For 6 crystals of space group P-6m2 that contain sulfur we have calculated the lattice parameter a and minimum direct gap with PBE+D3, using CP2K, and the results are collected in the following table.

```
crystal,a (Å),minimum direct gap (eV)
Ca2SeS,4.88,2.8
Al2SeS,3.66,2.3
AlGaIn2S6,3.98,0.2
Ga2SeS,3.71,0.9
In2SeS,3.99,0.4
GaS,3.62,1.3
```

The lattice parameter a spans a range from 3.62 Å for GaS up to 4.88 Å for Ca2SeS. For the crystals at hand, the lattice parameter a does not follow the minimum direct gap in any recognisable way. It is useful to split the table. The 3 crystals that contain gallium average 3.77 Å in lattice parameter a, while the others average 4.18 Å.